This table gives maximum shift of a host atom and defect formation energy for 12 point defects in crystals that contain niobium, all values calculated with PBEsol in VASP 6.6.1.

```
crystal   crystal structure                                                                 defect  max. shift of a host atom (Å)  defect formation energy (eV)
Ti5NbRu6             I4/mmm            Ti-on-Ru antisite (next to 2 Nb and 6 Ti), cell of 24 atoms                          0.020                           1.0
NbCoSn                I-4m2  Co vacancy, −1.5% biaxial strain in the (001) plane, cell of 23 atoms                          0.071                           2.9
NbWMo                  P3m1                                            W vacancy, cell of 26 atoms                          0.152                           4.2
NbB2                 P6/mmm                                       C interstitial, cell of 25 atoms                          0.190                           6.2
NbSiC2                 P3m1                                    Si-on-Nb antisite, cell of 36 atoms                          0.257                          −0.5
TaNbC2                P-3m1                                       N interstitial, cell of 33 atoms                          0.312                           2.3
Ta2NbC3              I4/mmm                                       O interstitial, cell of 31 atoms                          0.319                           1.9
HfTiNbC3               P3m1                                       C interstitial, cell of 25 atoms                          0.331                           4.2
Nb5Te4                 I4/m                                      Te interstitial, cell of 28 atoms                          0.473                           6.1
TaNbO5                   Pm                                           Ta vacancy, cell of 27 atoms                          0.584                          17.4
HfNbCN                P-6m2                                       N interstitial, cell of 33 atoms                          0.656                           2.8
NbO2                 I4_1/a                                       O interstitial, cell of 25 atoms                          1.161                           2.2
```

Across the table, maximum shift of a host atom does not follow defect formation energy in any evident way. Among these crystals the maximum shift of a host atom is largest for the O interstitial in NbO2 (1.161 Å) and smallest for the Ti-on-Ru antisite in Ti5NbRu6 (0.020 Å).